### Calculated mean nearest-neighbour distance and formation energy for crystals of space group Pmn2_1

The following mean nearest-neighbour distance and formation energy of 10 crystals of space group Pmn2_1 were calculated with VASP at the PBEsol level. Mean atomic masses are taken from the formulas, not from the calculations.

```
crystal    mean atomic mass (u)  mean nearest-neighbour distance (Å)  formation energy (eV/atom)
Ge7C                       65.1                               2.2293                       0.328
CoAgSi2                    55.7                               2.3220                      -0.064
GaCuS2                     49.3                               2.3808                      -0.249
AlAuSeS                    83.7                               2.4635                      -0.407
TiAl2Co                    40.2                               2.5834                      -0.412
CdPbSe2                   119.4                               2.8208                      -0.460
PdPtSn2                   134.7                               2.6587                      -0.568
CoPtSi2                    77.5                               2.3197                      -0.689
ScGaN2                     35.7                               1.9799                      -1.154
Cu2HgSiO4                  52.5                               1.8066                      -1.241
```

The formation energy ranges from -1.241 eV/atom for Cu2HgSiO4 to 0.328 eV/atom for Ge7C. No clear link between formation energy and mean nearest-neighbour distance appears among these crystals.